This table gives calculated values of the band gap, density, net spin moment per atom and mean nearest-neighbour distance for 7 crystals that contain oxygen. The calculations used PBE and were carried out in the unnamed code. It is well established that PBE usually underestimates band gaps relative to measurement. Volumes obtained with PBE are generally a little larger than measured values, so that the densities are somewhat underestimated.

| crystal | structure | band gap (eV) | density (g/cm³) | net moment per atom (μB) | mean nearest-neighbour distance (Å) |
|---|---|---|---|---|---|
| Ca4Mn2Ga2O11 | P4/mmm | 0.000 | 4.43 | 0.316 | 2.03 |
| SrRuO3 | Pnma | 0.000 | 6.33 | 0.396 | 2.11 |
| YVO3 | Pnma | 0.000 | 5.51 | 0.400 | 2.06 |
| Mn2P2O7 | C2/m | 1.861 | 3.62 | 0.909 | 1.65 |
| Nd2CoO4 | I4/mmm | 0.000 | 7.68 | 1.120 | 2.10 |
| Nd2MnO4 | I4/mmm | 0.000 | 7.00 | 1.311 | 2.16 |
| SrEuO2 | P2/m | 0.000 | 6.67 | 1.746 | 2.55 |

The mean nearest-neighbour distance ranges from 1.65 Å for Mn2P2O7 to 2.55 Å for SrEuO2. Crystals with a higher density generally have a larger mean nearest-neighbour distance as well, although the relation is not strict. One deviation concerns Nd2CoO4 and SrEuO2. The density is higher for Nd2CoO4, at 7.68 g/cm³ against 6.67 g/cm³, but the mean nearest-neighbour distance of Nd2CoO4, 2.10 Å, is smaller than that of SrEuO2, 2.55 Å.